The table lists elastic constant C44, elastic constant C33 and band gap for 7 crystals of space group P4/mmm that contain antimony. All values were calculated with r2SCAN in the unnamed plane-wave code.

| crystal | C44 (GPa) | C33 (GPa) | band gap (eV) |
|---|---|---|---|
| GaPb2SbO6 | 92.4 | 253.3 | 1.40 |
| Sr2GaSbO6 | 103.0 | 251.1 | 1.27 |
| Ba2GaSbO6 | 112.0 | 195.3 | 0.63 |
| YCd4SbO4 | 33.5 | 122.7 | 0.33 |
| Gd4BiSbO4 | 23.8 | 115.8 | 0.00 |
| ScAl2GaSb4 | 6.7 | 90.0 | 0.00 |
| Gd4BiSbN4 | 12.8 | 41.7 | 0.00 |

Mostly, the elastic constant C33 is higher in crystals whose elastic constant C44 is higher. The tendency does not always hold. For Ba2GaSbO6, the elastic constant C44 is higher than for GaPb2SbO6 (112.0 GPa against 92.4 GPa), and still its elastic constant C33 is lower (195.3 GPa against 253.3 GPa).